### Screening of single layers by mean nearest-neighbour distance and band gap

We ran PBEsol calculations in VASP for 14 single layers. The table gives the resulting mean nearest-neighbour distance and band gap for each of them.

```
crystal,mean nearest-neighbour distance (Å),band gap (eV)
PtSnSe3S,2.48,0.7
MnBiSbS4,2.63,0.6
CuSbBr4,2.69,0.6
AlGa2Sb3Se9,2.63,0.5
Zn3CoBr8,2.57,0.3
Zr3HfTe3Se4S,2.67,0.0
Nb3MoO8,2.04,0.0
TaNb3Al4Te16,2.76,0.0
Fe2TeSe,2.40,0.0
CoPd5Cl2,2.57,0.0
Ta2BiSbSe8,2.62,0.0
GaIn2Se4,2.57,0.0
ZrSnSe4,2.68,0.0
BaSrHf2Se12,2.75,0.0
```

At the top of the range, the mean nearest-neighbour distance of TaNb3Al4Te16 is largest, at 2.76 Å. At the bottom sits Nb3MoO8, with 2.04 Å. There is no clear link between the mean nearest-neighbour distance and the band gap in these results. Take AlGa2Sb3Se9 and Ta2BiSbSe8. Their mean nearest-neighbour distance is almost the same, 2.63 Å and 2.62 Å, but the band gap comes out clearly different, 0.5 eV and 0.0 eV.